For 15 crystals that contain carbon, the table gives density, formation energy and mean nearest-neighbour distance. The values come from SevenNet-0 calculations that I run in SevenNet. I include the mean atomic mass for comparison, but it comes straight from the formula, not from the calculations.

```
crystal      structure  density (g/cm³)  formation energy (eV/atom)  mean atomic mass (u)  mean nearest-neighbour distance (Å)
Hf4C3O            R-3m             12.9                       -1.43                 95.75                                2.255
GaAu2BC2         P-6m2             11.0                        1.09                 83.08                                2.139
Nb2CN            Fd-3m              7.8                       -0.77                 52.96                                2.216
MnMoCN           P-6m2              7.6                       -0.14                 44.23                                2.105
Ti4TaCN4          Imm2              7.4                       -1.51                 44.05                                2.125
CrInCN          P4/mmm              6.8                        0.61                 48.21                                2.253
ZrCrCN             R3m              6.6                       -0.68                 42.31                                2.128
V2GeC         P6_3/mmc              6.5                       -0.55                 46.63                                2.191
Zr2TiC3          P-3m1              6.0                       -0.82                 44.39                                2.288
Zr4AlGeC2        P-6m2              5.9                       -0.75                 61.07                                2.481
TiCrCN             R3m              5.7                       -0.79                 31.47                                2.055
La2C2BrN4Cl         Pm              4.7                       -1.29                 47.32                                1.882
Sn2CO6            C222              3.7                       -1.15                 38.38                                1.644
TiSiC2            P3m1              3.5                       -0.26                 24.99                                1.941
CO2             Pna2_1              3.2                       -0.90                 14.67                                1.384
```

The mean atomic mass and the mean nearest-neighbour distance mostly go together. A higher mean atomic mass usually comes with a larger mean nearest-neighbour distance. GaAu2BC2 and Zr2TiC3 go against this: GaAu2BC2 has the higher mean atomic mass (83.08 u against 44.39 u), yet its mean nearest-neighbour distance is smaller, 2.139 Å against 2.288 Å. The mean nearest-neighbour distance ranges from 1.384 Å for CO2 up to 2.481 Å for Zr4AlGeC2.